# Data set on crystals that contain oxygen: formation energy, minimum direct gap and density

In the table, 7 crystals that contain oxygen are listed together with their formation energy, minimum direct gap and density, obtained from LDA calculations performed in Quantum ESPRESSO. LDA usually gives volumes slightly smaller than measured, and therefore densities slightly too high.

| crystal | structure | formation energy (eV/atom) | minimum direct gap (eV) | density (g/cm³) |
|---|---|---|---|---|
| ZrMoO5 | Pm | -2.806 | 1.009 | 4.844 |
| LaSiO | R-3m | -2.306 | 0.804 | 5.249 |
| CsLiO | P6_3/mmc | -1.511 | 1.901 | 5.354 |
| CaSnO3 | cubic perovskite | -2.425 | 3.056 | 5.432 |
| Sr2HfTiO6 | P4/m | -3.652 | 2.700 | 6.696 |
| HfGeO4 | I-4m2 | -2.857 | 3.593 | 7.281 |
| TaNbIn2O8 | I-4m2 | -2.343 | 2.717 | 7.363 |

The densities roughly follow the minimum direct gaps, with the higher densities found mostly among the crystals of larger minimum direct gap. A counterexample is ZrMoO5, whose minimum direct gap (1.009 eV) is larger than that of LaSiO (0.804 eV) but whose density (4.844 g/cm³) is lower than the value for LaSiO (5.249 g/cm³). The densities range from 4.844 g/cm³ for ZrMoO5 to 7.363 g/cm³ for TaNbIn2O8.